# Values of electron affinity, ionisation energy and band gap calculated for sheets that contain sulfur

Listed below are the electron affinity, ionisation energy and band gap of 11 sheets that contain sulfur, as calculated with r2SCAN+D3(BJ) using VASP. Structural relaxation was carried out with PBE+D3(BJ) before the calculations reported here.

| crystal | form | electron affinity (eV) | ionisation energy (eV) | band gap (eV) |
|---|---|---|---|---|
| In2S3 | 3 layers | 6.0 | 7.012 | 1.0 |
| SnS2 | 3 layers | 5.2 | 6.983 | 1.8 |
| SnSeS | single layer | 5.2 | 6.439 | 1.2 |
| Sn3Se2S4 | 2 layers | 5.2 | 6.402 | 1.2 |
| InS | 3 layers | 4.7 | 6.239 | 1.6 |
| GaInS2 | 4 layers | 4.3 | 5.950 | 1.7 |
| GeS2 | 4 layers | 4.3 | 5.908 | 1.6 |
| LaBiS2O | 2 layers | 4.4 | 5.289 | 0.8 |
| Bi2S2O | 2 layers | 4.3 | 5.136 | 0.8 |
| Sb2Te2S | 2 layers | 4.5 | 4.920 | 0.5 |
| Sb4Te4SeS | 2 layers | 4.2 | 4.819 | 0.6 |

In general, a larger electron affinity is accompanied by a higher ionisation energy. One deviation from the trend is found when Sb2Te2S is compared with GaInS2: with a larger electron affinity (4.5 eV against 4.3 eV), Sb2Te2S nevertheless has an ionisation energy that is lower (4.920 eV against 5.950 eV). The highest ionisation energy in the table is found for In2S3, at 7.012 eV, and the lowest for Sb4Te4SeS, at 4.819 eV.